# Computed ionisation energy, electron affinity and minimum direct gap for a set of films that contain oxygen

For 10 films that contain oxygen, the ionisation energy, electron affinity and minimum direct gap were calculated with optB88-vdW using SIESTA, and the results are collected in the table below. The geometries used here were obtained from an earlier relaxation with r2SCAN.

| crystal | crystal structure | film | ionisation energy (eV) | electron affinity (eV) | minimum direct gap (eV) |
|---|---|---|---|---|---|
| MgHf2O5(001) | Cmcm | 10.4 Å | 5.5 | 1.7 | 4.038 |
| YClO(100) | P4/nmm | 3.9 Å | 7.4 | 2.2 | 5.204 |
| LaZnSbO(100) | P4/nmm | 8.4 Å | 2.9 | 2.3 | 0.605 |
| Y2O3(0001) | P-3m1 | 5.8 Å | 6.4 | 2.5 | 4.194 |
| MgZnO2(010) | Pmc2_1 | 5.6 Å | 5.3 | 3.1 | 2.241 |
| Ba2MgSO6(110) | Fm-3m | 11.0 Å | 4.8 | 3.5 | 1.242 |
| Sr2TiSnO6(100) | P4/mbm | 8.5 Å | 6.1 | 3.9 | 2.216 |
| TaInO4(001) | P2/c | 7.8 Å | 6.6 | 4.1 | 2.550 |
| Al4CO4(110) | Cmc2_1 | 9.6 Å | 4.3 | 4.2 | 0.209 |
| TaNO(001) | C2/m | 12.8 Å | 6.2 | 4.5 | 1.849 |

Sorting the table by minimum direct gap shows the ionisation energy generally increasing as well, with some exceptions. MgHf2O5(001) and TaNO(001) go against this tendency. MgHf2O5(001) has the larger minimum direct gap (4.038 eV against 1.849 eV), yet its ionisation energy is lower (5.5 eV against 6.2 eV). YClO(100) tops the table for minimum direct gap with 5.204 eV, while Al4CO4(110) comes last with 0.209 eV.